The formation energy, band gap and effective hole mass of some crystals of three elements

The table gives calculated values for 11 crystals of three elements. It shows the formation energy, band gap and effective hole mass. We used PBEsol in VASP 6.6.1 for all of them.

| crystal | structure | formation energy (eV/atom) | band gap (eV) | hole mass (mₑ) |
|---|---|---|---|---|
| Ge6Te5S | P1 | −0.108 | 0.4 | 0.16 |
| OsSbS | P2_1/c | −0.329 | 1.1 | 0.54 |
| NbAsS4 | I-4 | −0.334 | 0.3 | 0.47 |
| GaAl3As4 | Cc | −0.402 | 1.3 | 0.19 |
| Sc5B2N7 | R3m | −1.095 | 1.8 | 4.62 |
| LaCrS3 | R-3c | −1.427 | 0.4 | 0.19 |
| WTeO6 | R32 | −1.565 | 1.7 | 4.29 |
| Cs2CdCl4 | I4/mmm | −1.690 | 3.1 | 0.75 |
| Ba3GeO4 | Pm-3m | −2.011 | 1.4 | 0.85 |
| KSnF3 | cubic perovskite | −2.390 | 1.5 | 0.21 |
| YNbO4 | P-1 | −3.260 | 3.2 | 1.87 |

There is a trend in the table. Crystals with a larger band gap tend to have a larger effective hole mass. GaAl3As4 and NbAsS4 go against this trend. The band gap of GaAl3As4 is larger (1.3 eV against 0.3 eV). But its effective hole mass is smaller (0.19 mₑ against 0.47 mₑ). Sc5B2N7 has the largest effective hole mass in the table, at 4.62 mₑ. Ge6Te5S has the smallest effective hole mass, at 0.16 mₑ. The 4 crystals that contain sulfur have a mean effective hole mass of 0.34 mₑ. For the rest, the mean is 1.83 mₑ. The band gaps here come from PBEsol. These are usually smaller than measured band gaps.